### Computed elastic constant C11 and volume per atom in crystals of four elements

Each of the 8 crystals of four elements below was calculated with Stillinger-Weber in LAMMPS, and the table gives the resulting elastic constant C11 and volume per atom.

| crystal | C11 (GPa) | volume per atom (Å³) |
|---|---|---|
| Hg8Te4SeS3 | 68.8 | 29.47 |
| ZnCd3Te2Se2 | 83.5 | 29.34 |
| Zn3Hg3Te4Se2 | 68.3 | 28.66 |
| Hg8Te2Se3S3 | 74.2 | 28.15 |
| CdHg7Te2S6 | 85.0 | 26.90 |
| Cd3HgSe2S2 | 103.5 | 26.29 |
| Zn2Cd4TeS5 | 134.8 | 24.51 |
| Zn5HgSe3S3 | 114.4 | 22.25 |

- The volume per atom ranges from 22.25 Å³ for Zn5HgSe3S3 up to 29.47 Å³ for Hg8Te4SeS3.
- The volume per atom and the elastic constant C11 tend to run against each other. A larger volume per atom usually comes with a lower elastic constant C11.
- This does not hold for Hg8Te4SeS3 against Zn3Hg3Te4Se2. With 29.47 Å³ its volume per atom is larger than the 28.66 Å³ of Zn3Hg3Te4Se2, but its elastic constant C11 is higher: 68.8 GPa compared with 68.3 GPa.